### Calculated band gap, density and volume per atom of crystals that contain barium

This table covers 6 crystals that contain barium. For each, it gives the band gap, density and volume per atom. We calculated them with LC-ωPBE in the unnamed code.

```
crystal               band gap (eV)  density (g/cm³)  volume per atom (Å³)
BaSrZrPdO6 (F-43m)              8.6             6.59                 13.07
Ba2ZrPdO6 (Fm-3m)               8.4             7.05                 13.38
Ba2LaNbO6 (C2/m)               10.1             6.26                 15.98
BaCaLi2Bi2 (P-3m1)              4.5             5.89                 28.61
Ba2SrCaLi4Bi4 (C2/m)            4.7             5.93                 29.53
BaSrLi2Bi2 (P-3m1)              4.9             5.96                 30.52
```

The smallest band gap belongs to BaCaLi2Bi2 (4.5 eV). The largest belongs to Ba2LaNbO6 (10.1 eV). Crystals with a higher density mostly have a larger band gap as well. Ba2ZrPdO6 and Ba2LaNbO6 break the pattern. The density is 7.05 g/cm³ for Ba2ZrPdO6 and 6.26 g/cm³ for Ba2LaNbO6. The band gap is 8.4 eV for Ba2ZrPdO6 and 10.1 eV for Ba2LaNbO6, so that of Ba2ZrPdO6 is smaller. Crystals that contain oxygen number 3. On average their band gap is 9.0 eV, against 4.7 eV for the others.

Not all of these crystals may be possible to make. The calculations do not settle this, and some exist only on paper.